### Computed values for crystals that contain carbon: mean nearest-neighbour distance and density

The table lists the mean nearest-neighbour distance and density of 9 crystals that contain carbon. All values were calculated with r2SCAN in GPAW 26.7.0.

| crystal | structure | mean nearest-neighbour distance (Å) | density (g/cm³) |
|---|---|---|---|
| Nb3VSiC3 | P3m1 | 2.225 | 6.82 |
| Ta2NbC3 | C2/m | 2.221 | 12.18 |
| TaNbC2 | C2/m | 2.215 | 11.07 |
| Ta2CN | P-3m1 | 2.193 | 14.83 |
| Hf4Al3C6 | P6_3/mmc | 2.152 | 9.21 |
| LuAl3C3 | P6_3/mmc | 2.085 | 5.70 |
| Ti8CN3 | P2/m | 2.079 | 4.83 |
| Rb2CO3 | P6_3/mcm | 1.835 | 3.72 |
| SiGe2C3 | P3m1 | 1.817 | 4.95 |

Of all entries, the mean nearest-neighbour distance of Nb3VSiC3 is largest (2.225 Å). That of SiGe2C3 is smallest (1.817 Å). In most cases, a larger mean nearest-neighbour distance goes with a higher density. Exceptions may occur. One exception is Nb3VSiC3 compared with Ta2CN: Nb3VSiC3 has the larger mean nearest-neighbour distance of the two (2.225 Å against 2.193 Å), yet its density is lower (6.82 g/cm³ against 14.83 g/cm³). A close pair in mean nearest-neighbour distance is formed by Nb3VSiC3 and Ta2NbC3, with 2.225 Å and 2.221 Å. In density they are clearly apart: 6.82 g/cm³ and 12.18 g/cm³.